We report here the net spin moment per atom and work function of 10 films with (110) faces that contain silicon. Each value comes from a PBEsol calculation run in Quantum ESPRESSO 7.5.

| crystal | crystal structure | film | net moment per atom (μB) | work function (eV) |
|---|---|---|---|---|
| MnCoRhSi(110) | – | 8 Å, Rh at the surface | 1.06 | 4.81 |
| Mn3Si(110) | Fm-3m | 7.9 Å | 0.86 | 4.85 |
| VNiSi(110) | half-Heusler | 3.8 Å | 0.33 | 4.55 |
| CoSi(110) | CsCl type | 9.7 Å | 0.17 | 4.92 |
| Co3Cu2Si4(110) | – | 11 Å, Cu at the surface | 0.07 | 4.73 |
| ZrV2Pt2Si(110) | – | 8 Å, Zr at the surface | 0.33 | 3.81 |
| NiMoSi(110) | half-Heusler | 5.9 Å | 0.19 | 4.82 |
| Co3Ni2Si10(110) | – | 10 Å, Ni at the surface | 0.00 | 4.81 |
| Co3Pt2Si(110) | – | 11 Å, Si at the surface | 0.85 | 4.62 |
| CoSi2(110) | P4/mmm | 7.6 Å | 0.00 | 4.79 |

At the upper end of the work function column stands CoSi(110) with 4.92 eV. At the lower end stands ZrV2Pt2Si(110) with 3.81 eV. Comparing the net spin moment per atom with the work function across the table reveals no consistent pattern.